The table below lists the Fermi velocity, formation energy, density of states near the Fermi level and basal-plane product of resistivity and mean free path of 12 crystals of space group R3m. All values were calculated with r2SCAN in the unnamed plane-wave code.

| crystal | mean Fermi velocity (×10⁵ m/s) | formation energy (eV/atom) | DOS within 0.2 eV of the Fermi level (states/eV per atom) | basal-plane product of resistivity and mean free path (×10⁻¹⁶ Ω m²) |
|---|---|---|---|---|
| Ti2AlN | 3.799 | −1.27 | 0.44 | 12.696 |
| HfTiC | 3.247 | −0.76 | 0.61 | 10.924 |
| TaNbCN | 8.185 | −0.96 | 0.27 | 6.828 |
| V2GeC | 2.945 | −0.53 | 0.65 | 11.482 |
| TiNbC | 3.484 | −0.66 | 0.70 | 11.730 |
| ZrNbC | 4.067 | −0.63 | 0.63 | 12.592 |
| TiNbCN | 6.461 | −1.25 | 0.34 | 7.182 |
| Hf2PC | 4.086 | −0.63 | 0.46 | 19.843 |
| HfNbC | 4.101 | −0.65 | 0.62 | 12.476 |
| HfTaCN | 7.825 | −1.26 | 0.29 | 7.696 |
| Nb2AlC | 5.225 | −0.62 | 0.37 | 9.774 |
| RuWN | 3.532 | 0.05 | 0.48 | 10.553 |

As a rule, crystals with a higher Fermi velocity have a lower density of states near the Fermi level, though the tendency is not strict. HfNbC and Ti2AlN show an exception. The Fermi velocity is higher for HfNbC (4.101 ×10⁵ m/s, against 3.799 ×10⁵ m/s for Ti2AlN), yet the density of states near the Fermi level of HfNbC is higher: 0.62 states/eV per atom against 0.44 states/eV per atom.